We calculated the elastic constant C11, formation energy, elastic constant C33 and Debye temperature of 9 crystals that contain zirconium with LDA in SIESTA. The table reports the results.

| crystal | structure | C11 (GPa) | formation energy (eV/atom) | C33 (GPa) | elastic Debye temperature (K) |
|---|---|---|---|---|---|
| ZrHfN2 | P4/mmm | 521 | −2.4093 | 653 | 588.38 |
| ZrTiN2 | P4/mmm | 521 | −2.3280 | 639 | 788.13 |
| BaZrN2 | R-3m | 291 | −1.7505 | 364 | 505.64 |
| Zr2CN | P4/mmm | 512 | −1.7476 | 577 | 743.20 |
| ZrMoN2 | P-6m2 | 499 | −1.4937 | 459 | 617.27 |
| Zr3CN | R3c | 338 | −1.3426 | 362 | 525.12 |
| Zr2PC | P4/mmm | 347 | −0.9893 | 461 | 602.78 |
| ZrTaC2 | P4/mmm | 575 | −0.8563 | 680 | 657.87 |
| ZrAg | P4/nmm | 181 | −0.1706 | 181 | 322.74 |

Among these crystals, ZrTiN2 reaches the highest Debye temperature. The crystal with the lowest Debye temperature is ZrAg. Where the Debye temperature is higher, the elastic constant C11 is usually higher too. ZrMoN2 and ZrHfN2 form an exception. The Debye temperature of ZrMoN2 (617.27 K) is higher than that of ZrHfN2 (588.38 K). Even so, the elastic constant C11 of ZrMoN2 (499 GPa) is lower than that of ZrHfN2 (521 GPa).